## Table of density of states near the Fermi level and maximum atomic spin moment for point defects in crystals that contain iron

Here I collect 7 point defects in crystals that contain iron and give their density of states near the Fermi level and maximum atomic spin moment, each calculated with r2SCAN using the unnamed plane-wave code.

```json
[
  {"crystal": "Fe5Ni4Pt", "crystal structure": "P4/mmm", "defect": "20% Mn", "DOS within 0.4 eV of the Fermi level (states/eV per atom)": 0.658, "max. spin moment of an atom (μB)": 3.611},
  {"crystal": "Fe3Ge", "crystal structure": "Fm-3m", "defect": "Sn-doped, cell of 32 atoms", "DOS within 0.4 eV of the Fermi level (states/eV per atom)": 0.787, "max. spin moment of an atom (μB)": 2.743},
  {"crystal": "FeCo2Si", "crystal structure": "Heusler", "defect": "Ge-doped, cell of 32 atoms", "DOS within 0.4 eV of the Fermi level (states/eV per atom)": 0.305, "max. spin moment of an atom (μB)": 3.135},
  {"crystal": "Al3FeCo4", "crystal structure": "Im-3m", "defect": "Co vacancy, cell of 31 atoms", "DOS within 0.4 eV of the Fermi level (states/eV per atom)": 0.475, "max. spin moment of an atom (μB)": 2.885},
  {"crystal": "Fe2TeO6", "crystal structure": "P4_2/mnm", "defect": "Se-doped, cell of 36 atoms", "DOS within 0.4 eV of the Fermi level (states/eV per atom)": 0.071, "max. spin moment of an atom (μB)": 3.964},
  {"crystal": "FeCo3", "crystal structure": "P4/mmm", "defect": "Pt-doped, cell of 32 atoms", "DOS within 0.4 eV of the Fermi level (states/eV per atom)": 0.746, "max. spin moment of an atom (μB)": 2.917},
  {"crystal": "GaFeCo2", "crystal structure": "Heusler", "defect": "Ir-doped, cell of 32 atoms", "DOS within 0.4 eV of the Fermi level (states/eV per atom)": 0.439, "max. spin moment of an atom (μB)": 2.993}
]
```

Crystals with a larger maximum atomic spin moment mostly have a lower density of states near the Fermi level. Fe5Ni4Pt with 20% Mn and Ir-doped GaFeCo2 go against this: with 3.611 μB against 2.993 μB, Fe5Ni4Pt with 20% Mn has the larger maximum atomic spin moment, while its density of states near the Fermi level (0.658 states/eV per atom) is higher than that of Ir-doped GaFeCo2 (0.439 states/eV per atom). Of the crystals in the table, 4 contain cobalt. Their mean maximum atomic spin moment is 2.982 μB, while the others average 3.439 μB.